Computed distance to the site's neighbours and density of states near the Fermi level of selected oxygen-doped crystals

This table reports calculated distance to the site's neighbours and density of states near the Fermi level for 11 oxygen-doped crystals. The calculations used PBEsol in VASP.

| crystal | crystal structure | defect | mean distance to neighbours (Å) | DOS within 0.4 eV of the Fermi level (states/eV per atom) |
|---|---|---|---|---|
| Zr3HfCN3 | R3m | O-doped, cell of 32 atoms | 2.3516 | 0.27 |
| YSc2N3 | P-3m1 | O-doped, cell of 24 atoms | 2.3446 | 0.09 |
| Si7C | P-4m2 | O-doped, cell of 32 atoms | 2.3267 | 0.06 |
| Ti3Nb2N5 | C2/m | O-doped, cell of 30 atoms | 2.2555 | 0.42 |
| ScN | I4/mmm | O-doped, −1% biaxial strain in the (001) plane, cell of 32 atoms | 2.2549 | 0.07 |
| Re2N | P6_3/mmc | O-doped, cell of 24 atoms | 2.2492 | 0.38 |
| NbMo3CN3 | P3m1 | O-doped, cell of 32 atoms | 2.2486 | 0.38 |
| Ta2NbN3 | Amm2 | O-doped, cell of 30 atoms | 2.2356 | 0.09 |
| Ti2InN | P6_3/mmc | O-doped, cell of 32 atoms | 2.1105 | 0.53 |
| V2N | P-31m | O-doped, cell of 27 atoms | 1.9972 | 0.63 |
| MnN | zinc blende | O-doped, cell of 32 atoms | 1.9486 | 0.94 |

The density of states near the Fermi level ranges from 0.06 states/eV per atom for O-doped Si7C to 0.94 states/eV per atom for O-doped MnN. Across the table, distance to the site's neighbours and density of states near the Fermi level tend to run in opposite directions: crystals with a larger distance to the site's neighbours mostly have a lower density of states near the Fermi level. O-doped Ti3Nb2N5 and O-doped Ta2NbN3 run counter to this trend. The distance to the site's neighbours is 2.2555 Å for O-doped Ti3Nb2N5 and 2.2356 Å for O-doped Ta2NbN3, whereas the density of states near the Fermi level is 0.42 states/eV per atom and 0.09 states/eV per atom, so that the density of states near the Fermi level of O-doped Ti3Nb2N5 is higher despite its larger distance to the site's neighbours.